Below are PBEsol results for 11 films that contain silicon. The calculations were run in the unnamed plane-wave code and give the density of states near the Fermi level, work function and mean nearest-neighbour distance of each crystal.

| crystal | crystal structure | film | DOS within 0.2 eV of the Fermi level (states/eV per atom) | work function (eV) | mean nearest-neighbour distance (Å) |
|---|---|---|---|---|---|
| NiPtSi(100) | I-4m2 | 7.8 Å | 0.5 | 5.1 | 2.3363 |
| CoSi2(110) | fluorite | 3.8 Å | 0.6 | 4.8 | 2.2641 |
| Ti2IrRuSi4(100) | – | 8 Å, Ru at the surface | 0.6 | 4.8 | 2.4151 |
| NiSi(100) | Pmmn | 4.4 Å | 0.3 | 4.7 | 2.2942 |
| Ni2SiGe(001) | P2_1 | 4.6 Å | 0.4 | 4.6 | 2.3290 |
| NiPdSiGe(001) | P2_1 | 16.7 Å | 0.4 | 4.6 | 2.3534 |
| La3Lu2Pt10Si5Ge5(010) | – | 11 Å, Lu at the surface | 0.5 | 4.5 | 2.5585 |
| Ti7Ru14Si5Sn2(110) | – | 15 Å, Sn at the surface | 0.4 | 4.4 | 2.5406 |
| Zr2SiGe(100) | Pmn2_1 | 5.7 Å | 0.4 | 3.8 | 2.5779 |
| LaAlSi2(11-20) | P-3m1 | 10.4 Å | 0.4 | 3.7 | 2.5975 |
| LaSi2(100) | I4_1/amd | 6.4 Å | 0.6 | 3.6 | 2.5837 |

The work function of NiPtSi(100) is the largest in this set, at 5.1 eV. At the other end, LaSi2(100) has a work function of 3.6 eV. There is an inverse tendency between work function and mean nearest-neighbour distance. Crystals with a larger work function mostly show a smaller mean nearest-neighbour distance.

The trend does not hold for Ti2IrRuSi4(100) and Ni2SiGe(001). Ti2IrRuSi4(100) has a larger work function than Ni2SiGe(001) (4.8 eV and 4.6 eV). Its mean nearest-neighbour distance of 2.4151 Å is still larger than the 2.3290 Å of Ni2SiGe(001). The mean work function is 3.9 eV for the 3 crystals that contain lanthanum. It is 4.6 eV for all other crystals listed.